The following table gives change in volume per atom, distance to the site's neighbours and density of states near the Fermi level for 7 point defects in crystals that contain tin. Each value is a calculated one. The method is PBE, and the program is Quantum ESPRESSO.

\begin{tabular}{lrrrrr}
\hline
crystal & crystal structure & defect & change in volume (\%) & mean distance to neighbours (Å) & DOS within 0.4 eV of the Fermi level (states/eV per atom) \\
\hline
Sn & I4\_1/amd & 12.5\% Al & -4.5 & 2.96 & 0.495 \\
SiGeSn & P3m1 & 25\% Ga & -3.6 & 2.51 & 0.191 \\
CuAg11Sn4 & Pmm2 & 25\% Ge & -1.9 & 2.95 & 0.255 \\
In7Au4Sn & P-43m & Mg-doped, cell of 24 atoms & -1.4 & 2.84 & 0.348 \\
ScSn2 & I4\_1/amd & 25\% Hf & -0.7 & 3.26 & 0.444 \\
La6SnPb & P4/mmm & 8.33\% Ca & -0.1 & 3.59 & 1.223 \\
AuPtSn4 & R-3m & Bi-doped, cell of 24 atoms & 1.0 & 3.19 & 0.488 \\
\hline
\end{tabular}

The smallest distance to the site's neighbours belongs to SiGeSn with 25% Ga (2.51 Å). The largest belongs to La6SnPb with 8.33% Ca (3.59 Å). In most cases, a larger distance to the site's neighbours comes with a higher density of states near the Fermi level. An exception is ScSn2 with 25% Hf. Its distance to the site's neighbours of 3.26 Å is larger than the 2.96 Å of Sn with 12.5% Al. Its density of states near the Fermi level of 0.444 states/eV per atom is lower than the 0.495 states/eV per atom of Sn with 12.5% Al.